**Comparing crystals that contain platinum by Young's modulus, volume per atom and elastic constant C33**

What follows is a set of 17 crystals that contain platinum, with the Young's modulus, volume per atom and elastic constant C33 of each worked out by calculation with PET-MAD-S 1.6 in UPET 0.3.1.

| crystal | Young's modulus (GPa) | volume per atom (Å³) | C33 (GPa) |
|---|---|---|---|
| PtRhRu2 (P4mm) | 355.85 | 13.99 | 396.2 |
| NbPtIrRu (P4mm) | 230.62 | 15.22 | 382.2 |
| TaPtMo2 (P4_2/mmc) | 207.18 | 16.00 | 345.0 |
| Pt5SnPb (P4/mmm) | 113.52 | 18.16 | 192.3 |
| PtGe4 (P4/nbm) | 93.65 | 17.89 | 113.3 |
| AuPt (WC type) | 92.82 | 16.49 | 212.5 |
| Ag3Pt (I4/mmm) | 92.15 | 16.69 | 133.9 |
| PdPt4 (R-3m) | 91.27 | 15.31 | 261.1 |
| NbCu2Pt (P4/mmm) | 90.93 | 14.38 | 171.3 |
| Ti2AlPt (P3m1) | 82.72 | 16.03 | 273.6 |
| Ti3PtS8 (R-3m) | 74.11 | 19.68 | 95.7 |
| InAuPtSn (P3m1) | 74.09 | 21.48 | 195.7 |
| PtSn3S8 (R-3m) | 72.66 | 22.99 | 107.6 |
| Hf3PtS8 (R-3m) | 68.32 | 22.30 | 99.3 |
| Zr3PtS8 (R-3m) | 61.81 | 22.89 | 78.9 |
| PdPtTe2 (R3m) | 52.20 | 23.63 | 48.1 |
| Sr2HgPt (R3m) | 31.03 | 36.44 | 39.8 |

On the whole, crystals with a higher elastic constant C33 have a smaller volume per atom, though the rule is not strict. The trend is not without exceptions. The elastic constant C33 of Ti2AlPt is higher than that of NbCu2Pt, 273.6 GPa compared with 171.3 GPa, but the volume per atom of Ti2AlPt is larger: 16.03 Å³ against 14.38 Å³.